The table below lists the substitution energy and maximum gap near the Fermi level of 12 point defects in crystals that contain silicon. All values were calculated with r2SCAN in VASP.

```
crystal     crystal structure                      defect  substitution energy (eV)  max. gap near the Fermi level (eV)
Sc2Si2O7                 C2/m  Sr-doped, cell of 33 atoms                     4.058                                 4.9
Si3SnO8                  Immm  In-doped, cell of 48 atoms                     2.522                                 4.6
Si3N4                    P31c  Se-doped, cell of 28 atoms                     8.368                                 2.8
SiC                    P6_3mc  As-doped, cell of 72 atoms                     4.666                                 2.4
In2Si2O7                 C2/m  Ge-doped, cell of 33 atoms                     2.716                                 2.2
SiGeO4                 C222_1   P-doped, cell of 24 atoms                     5.343                                 2.0
ZrSiC2                   P3m1   V-doped, cell of 32 atoms                     0.568                                 1.2
Si5Ge7                     C2  Sb-doped, cell of 36 atoms                     1.123                                 0.8
Sr3Si2Sb4                C2/c  Se-doped, cell of 36 atoms                    -1.054                                 0.7
Si7Sn                   I-42m  Ga-doped, cell of 32 atoms                     0.158                                 0.6
ZnCu2SiTe4              I-42m  Ag-doped, cell of 32 atoms                     0.807                                 0.5
Si13Ge3                    Cm  Al-doped, cell of 32 atoms                     0.767                                 0.5
```

As a rough rule in this set, the higher the substitution energy, the larger the maximum gap near the Fermi level, with some pairs breaking the pattern. There are exceptions, P-doped SiGeO4 among them. Its substitution energy (5.343 eV) is higher than that of In-doped Si3SnO8 (2.522 eV), while its maximum gap near the Fermi level (2.0 eV) is smaller than that of In-doped Si3SnO8 (4.6 eV). The defects are neutral, and their energies are for atoms exchanged with the pure elements.